The table lists the band gaps of 10 crystals that contain scandium, calculated with PBEsol in CP2K. The structures had been relaxed with PBE before these calculations. The mean atomic mass was obtained from the formula of each crystal, not calculated.

| crystal | structure | band gap (eV) | mean atomic mass (u) |
|---|---|---|---|
| ScAlO3 | C2/m | 4.028 | 24.0 |
| Sc4GaN5 | R-3m | 0.326 | 32.0 |
| ScNbO4 | P2_1 | 2.624 | 33.6 |
| YScAlN3 | C2/m | 0.268 | 33.8 |
| Y2Sc2BN5 | I4/mmm | 0.000 | 34.9 |
| YScO3 | P6_3/mmc | 3.134 | 36.4 |
| Y2ScAlN4 | R3m | 0.169 | 38.2 |
| ScMn2CuS4 | P4/mmm | 0.000 | 43.3 |
| ScTaB4 | Pmmm | 0.000 | 44.9 |
| La2ScTiO6 | P4/mmm | 0.000 | 46.7 |

Across the table, a larger band gap generally occurs with a lower mean atomic mass. The trend does not hold for YScO3 and Sc4GaN5, among others: YScO3 has the larger band gap of the two (3.134 eV against 0.326 eV) but a higher mean atomic mass (36.4 u against 32.0 u).

Band gaps from PBEsol are typically underestimated relative to measurement. The calculations say nothing about whether every one of these crystals can be made. Some are purely hypothetical.